# Computed density, density of states near the Fermi level and lattice parameter a of crystals of space group Pmm2 that contain nitrogen

For 6 crystals of space group Pmm2 that contain nitrogen, the following table gives the density, density of states near the Fermi level and lattice parameter a. These values come from calculations with LDA, carried out in GPAW 26.7.0. The mean atomic mass given in the table is not a result of the calculations but follows directly from the chemical formula.

| crystal | density (g/cm³) | DOS within 0.2 eV of the Fermi level (states/eV per atom) | mean atomic mass (u) | a (Å) |
|---|---|---|---|---|
| In4As3N | 6.16 | 0.048 | 87 | 4.0430 |
| TaNbN2 | 12.06 | 0.077 | 75 | 2.8391 |
| TaWCN | 15.82 | 0.090 | 98 | 2.8228 |
| TaMoCN | 12.33 | 0.115 | 76 | 2.8105 |
| TaNbCN | 11.65 | 0.501 | 75 | 2.8293 |
| TiTaCN | 10.26 | 0.789 | 64 | 2.7628 |

The lattice parameter a ranges from 2.7628 Å for TiTaCN up to 4.0430 Å for In4As3N, so these two crystals mark the smallest and the largest lattice parameter a in the table. Crystals with a higher density of states near the Fermi level tend to have a smaller lattice parameter a, although this is a tendency rather than a strict rule. Compare TaNbCN with TaWCN: TaNbCN has the higher density of states near the Fermi level, 0.501 states/eV per atom against 0.090 states/eV per atom, while its lattice parameter a of 2.8293 Å is larger than the 2.8228 Å of TaWCN.